### Mean nearest-neighbour distance, ionisation energy and minimum direct gap of films with (100) faces

The table below lists mean nearest-neighbour distance, ionisation energy and minimum direct gap for 10 films with (100) faces. These are calculated values, obtained with r2SCAN+D3(BJ)-ATM using the unnamed plane-wave code.

```
crystal               crystal structure                    film  mean nearest-neighbour distance (Å)  ionisation energy (eV)  minimum direct gap (eV)
SrCu2S2(100)                     I4/mmm                  11.2 Å                                2.396                   3.846                    0.616
Sr2ZnCu2S2O2(100)                I4/mmm                   7.9 Å                                2.230                   4.183                    1.167
AgSbS(100)                         Pnma                   6.2 Å                                2.438                   4.929                    1.138
BaZrO3(100)                      I4/mcm                   6.0 Å                                2.118                   4.950                    4.163
Al2GaInN4(100)                      I-4                  11.4 Å                                1.880                   5.045                    0.797
Ag2S3(100)                         Fdd2                  12.0 Å                                2.223                   5.583                    1.237
HfO2(100)                      P4_2/nmc                  19.7 Å                                2.042                   5.870                    4.338
SrCaTi2O6(100)                        –   8 Å, O at the surface                                1.989                   6.348                    2.856
Sr3Ca3Ti6Se4O14(100)                  –  8 Å, Se at the surface                                2.086                   7.046                    1.185
Sr3Ca3Ti6S4O14(100)                   –   8 Å, S at the surface                                2.068                   7.325                    1.691
```

In most cases, a crystal whose ionisation energy is higher has a mean nearest-neighbour distance that is smaller. An example that does not fit is Sr3Ca3Ti6Se4O14(100) against Al2GaInN4(100): 7.046 eV against 5.045 eV in ionisation energy, but 2.086 Å against 1.880 Å in mean nearest-neighbour distance, so the mean nearest-neighbour distance of Sr3Ca3Ti6Se4O14(100) is larger. Sr3Ca3Ti6S4O14(100) and SrCaTi2O6(100) are another exception: Sr3Ca3Ti6S4O14(100) has the higher ionisation energy of the two (7.325 eV against 6.348 eV), yet its mean nearest-neighbour distance is larger, at 2.068 Å compared with 1.989 Å for SrCaTi2O6(100). The largest mean nearest-neighbour distance in the table belongs to AgSbS(100) (2.438 Å), and the smallest to Al2GaInN4(100) (1.880 Å).